Minimum direct gaps for a set of crystals that contain aluminium

Below are 14 crystals that contain aluminium with their minimum direct gaps. The values come from PBE+D3(BJ) calculations run in Quantum ESPRESSO. The structures were relaxed with a different method, PBE, before these calculations. The mean atomic mass is taken from the formula of each crystal. It is not a result of the calculations.

```
crystal         structure  minimum direct gap (eV)  mean atomic mass (u)
Al4SbAs2P              Pm                    0.691                 51.31
Al3Ga2As3P2           R3m                    1.023                 50.71
LaAl2BiO6             R32                    2.762                 49.78
Al3BAs4             P-43m                    1.107                 48.93
Al5As3P2              R3m                    2.010                 42.16
Al2AsP              P-4m2                    1.488                 39.96
GaAlP2              P-4m2                    1.713                 39.66
Al2GaInO6              Cm                    2.170                 33.45
Al3BP4              P-43m                    1.330                 26.96
Li2Al2SiGe3O12         P1                    3.766                 25.29
AlBP2                 R3m                    1.444                 24.93
Al2O3                R-3c                    5.905                 20.39
Al3BN4              P-43m                    3.364                 18.47
AlB2N3              I-4m2                    3.609                 15.10
```

Where the minimum direct gap is larger, the mean atomic mass is mostly lower. Not every crystal fits. LaAl2BiO6 has the larger minimum direct gap (2.762 eV, against 1.330 eV for Al3BP4) but the higher mean atomic mass (49.78 u, against 26.96 u). Likewise, Al5As3P2 has a larger minimum direct gap than AlBP2 (2.010 eV against 1.444 eV), while its mean atomic mass is higher (42.16 u against 24.93 u). The 4 crystals that contain oxygen have a mean minimum direct gap of 3.651 eV. For the others, the mean is 1.778 eV. At one end of the minimum direct gap column stands Al2O3 with 5.905 eV. At the other end stands Al4SbAs2P with 0.691 eV. In the series Al3BN4 3.364 eV, Al3BP4 1.330 eV, Al3BAs4 1.107 eV, only one element changes, moving down its group, and the minimum direct gap decreases every time.